**Work function, maximum atomic spin moment and mean nearest-neighbour distance for a set of films with (110) faces that contain nickel**

Using VASP at the PBEsol level, we obtained the work function, maximum atomic spin moment and mean nearest-neighbour distance of 12 films with (110) faces that contain nickel, as listed below.

| crystal | crystal structure | film | work function (eV) | max. spin moment of an atom (μB) | mean nearest-neighbour distance (Å) |
|---|---|---|---|---|---|
| TiNi2W(110) | P4/mmm | 7.5 Å | 4.19 | 0.00 | 2.5133 |
| MnFeNiPd(110) | P4mm | 7.6 Å | 4.54 | 3.96 | 2.4505 |
| MnNi(110) | CsCl type | 4.1 Å | 4.55 | 3.64 | 2.4078 |
| Ni(110) | fcc | 7.3 Å | 4.58 | 0.75 | 2.3628 |
| MnAlNi2(110) | Heusler | 4.0 Å | 4.60 | 3.65 | 2.4130 |
| FeNi(110) | – | 9 Å, Fe at the surface | 4.70 | 2.91 | 2.4384 |
| MnFe2Ni3(110) | Pmmm | 8.1 Å | 4.90 | 3.56 | 2.4134 |
| Ni2Cu3(110) | I4/mmm | 3.5 Å | 4.97 | 0.46 | 2.3895 |
| Fe2NiPt(110) | Pmmm | 6.3 Å | 5.11 | 2.85 | 2.4800 |
| FeNiPt2(110) | – | 8 Å, Ni at the surface | 5.16 | 3.03 | 2.5343 |
| Ni3Pd(110) | Pmmm | 8.3 Å | 5.19 | 0.75 | 2.4409 |
| CoNiPt(110) | I4mm | 9.3 Å | 5.20 | 1.96 | 2.4288 |

No clear relation between maximum atomic spin moment and work function is apparent in this table. Averaged over the 4 crystals that contain manganese, the maximum atomic spin moment is 3.70 μB. The remaining ones average 1.59 μB.